This table holds 9 films with (001) faces that contain oxygen. Each row gives the electron affinity, band gap and ionisation energy, calculated with WC in SIESTA 5.4.2. All structures are first relaxed with PBEsol. Only then do we compute the values.

| crystal | crystal structure | film | electron affinity (eV) | band gap (eV) | ionisation energy (eV) |
|---|---|---|---|---|---|
| LiNbO3(001) | C2/c | 19.6 Å | 3.123 | 2.82 | 5.94 |
| MgTaNbO6(001) | P-42_1m | 9.2 Å | 5.672 | 1.79 | 7.46 |
| LaScO3(001) | Pnma | 11.3 Å | 1.829 | 3.64 | 5.47 |
| ZrTiO4(001) | P2/c | 10.2 Å | 3.594 | 2.25 | 5.85 |
| ZrHfO4(001) | P2_1 | 10.4 Å | 0.862 | 3.45 | 4.31 |
| BaLa2HfO6(001) | P2_1/c | 13.1 Å | 0.458 | 3.25 | 3.71 |
| HfTiO4(001) | P2/c | 7.6 Å | 3.566 | 2.34 | 5.90 |
| TiO2(001) | I4_1/amd | 7.2 Å | 4.542 | 1.51 | 6.06 |
| HfGeO4(001) | P2/c | 9.9 Å | 2.991 | 2.53 | 5.52 |

The electron affinity and the band gap tend to move in opposite directions. A larger electron affinity usually goes with a smaller band gap. An exception is LaScO3(001) against BaLa2HfO6(001). Its electron affinity is larger (1.829 eV against 0.458 eV), yet its band gap is larger (3.64 eV against 3.25 eV). At the top of the band gap scale stands LaScO3(001), with 3.64 eV. At the bottom stands TiO2(001), with 1.51 eV.